## Films that contain phosphorus: electron affinity, ionisation energy and minimum direct gap

For 7 films that contain phosphorus, the electron affinity, ionisation energy and minimum direct gap were computed at the HSE06 level in Quantum ESPRESSO and are listed here. Structure relaxation had been done in advance, with r2SCAN.

| crystal | crystal structure | film | electron affinity (eV) | ionisation energy (eV) | minimum direct gap (eV) |
|---|---|---|---|---|---|
| AlP(10-10) | wurtzite | 6.7 Å | 3.659 | 6.3 | 3.01 |
| BP(110) | zinc blende | 16.0 Å | 4.797 | 6.0 | 2.32 |
| B6P(0001) | R-3m | 7.9 Å | 3.927 | 6.0 | 2.16 |
| CaZn2P2(11-20) | P-3m1 | 4.0 Å | 2.562 | 4.9 | 2.38 |
| Al2PN(11-20) | P3m1 | 5.2 Å | 3.560 | 5.9 | 2.47 |
| Sr3P4(010) | Fdd2 | 12.9 Å | 2.020 | 3.6 | 1.58 |
| B2PN(11-20) | R3m | 5.8 Å | 3.873 | 5.9 | 2.08 |

At the top of the range for electron affinity was BP(110) with 4.797 eV. At the bottom was Sr3P4(010) with 2.020 eV. As a tendency, a larger electron affinity went with a higher ionisation energy in this table. Comparing BP(110) with AlP(10-10) gave an exception. BP(110) had a larger electron affinity, 4.797 eV against 3.659 eV, and still an ionisation energy that was lower, 6.0 eV against 6.3 eV.